# Point defects in crystals that contain selenium: gap between filled and empty levels, maximum shift of a host atom, defect formation energy and outward shift of the neighbours

For 9 point defects in crystals that contain selenium, this entry gives gap between filled and empty levels, maximum shift of a host atom, defect formation energy and outward shift of the neighbours as obtained from r2SCAN+D3(BJ) calculations in the unnamed code.

| crystal | crystal structure | defect | gap between filled and empty levels (eV) | max. shift of a host atom (Å) | defect formation energy (eV) | mean outward shift of neighbours (Å) |
|---|---|---|---|---|---|---|
| AlGa7Se5S3 | P3m1 | S-on-Se antisite (site 5 of 5), cell of 48 atoms | 1.573 | 0.05 | -0.334 | -0.054 |
| Ga3InSe2S2 | P3m1 | S-on-Se antisite (site 1 of 2), cell of 32 atoms | 1.478 | 0.03 | -0.264 | -0.035 |
| GaInSeS | P-6m2 | In-on-Ga antisite, cell of 32 atoms | 1.229 | 0.17 | 0.151 | 0.133 |
| GaIn3Te2Se2 | P3m1 | Ga vacancy, cell of 31 atoms | 0.000 | 1.06 | 2.306 | -0.551 |
| InSe | R3m | Se vacancy (site 2 of 2), cell of 27 atoms | 0.860 | 0.36 | 2.635 | -0.319 |
| WMo3Se8 | P-6m2 | Se vacancy (site 4 of 4), cell of 47 atoms | 0.307 | 0.05 | 3.267 | -0.048 |
| WSeS | Pm | Se vacancy (site 2 of 4), cell of 23 atoms | 0.381 | 0.08 | 3.269 | -0.060 |
| Mo4Se5S3 | Cm | S vacancy (site 3 of 3), cell of 23 atoms | 0.304 | 0.08 | 3.564 | -0.028 |
| MoSeS | Cm | Mo vacancy (next to 2 S and 4 Se), cell of 23 atoms | 0.196 | 0.49 | 5.583 | 0.018 |

Of the crystals listed, the Ga vacancy in GaIn3Te2Se2 has the largest maximum shift of a host atom, 1.06 Å, and the S-on-Se antisite in Ga3InSe2S2 the smallest, 0.03 Å. A larger maximum shift of a host atom goes, on the whole, with a smaller gap between filled and empty levels. The In-on-Ga antisite in GaInSeS runs against this tendency: its maximum shift of a host atom of 0.17 Å is larger than that of the Se vacancy in WMo3Se8 (0.05 Å), yet its gap between filled and empty levels, 1.229 eV, is larger than the 0.307 eV of the Se vacancy in WMo3Se8. Among the 6 crystals that contain sulfur, the maximum shift of a host atom averages 0.15 Å. The remaining crystals average 0.49 Å. The defects are neutral, and their energies are for atoms exchanged with the pure elements.